# Calculated values: mean nearest-neighbour distance, band gap and formation energy of crystals of space group C2/c

In the following table, 9 crystals of space group C2/c are compared by their mean nearest-neighbour distance, band gap and formation energy, as calculated with r2SCAN in GPAW.

| crystal | mean nearest-neighbour distance (Å) | band gap (eV) | formation energy (eV/atom) |
|---|---|---|---|
| Ge2SnO6 | 1.78 | 2.99 | -1.742 |
| NaSbS2 | 2.57 | 1.19 | -0.830 |
| LaNbSe4 | 2.59 | 0.29 | -1.392 |
| MgVF5 | 1.93 | 1.05 | -3.455 |
| LiNbSe3 | 2.58 | 0.00 | -0.907 |
| CaC2 | 1.69 | 2.31 | -0.206 |
| Na3BS3 | 2.25 | 2.97 | -1.146 |
| SiGe2 | 2.40 | 0.70 | 0.011 |
| TiGe2O6 | 1.76 | 3.74 | -2.242 |

As a rule, though with some exceptions, the band gap is smaller for crystals whose mean nearest-neighbour distance is larger. Against this tendency, the band gap of Ge2SnO6 is larger than that of CaC2, 2.99 eV as opposed to 2.31 eV, even though Ge2SnO6 has the larger mean nearest-neighbour distance of the two (1.78 Å as opposed to 1.69 Å). Taken as a group, the 3 crystals that contain germanium average 2.48 eV in band gap. The others average 1.30 eV. The largest band gap belongs to TiGe2O6 (3.74 eV), the smallest to LiNbSe3 (0.00 eV).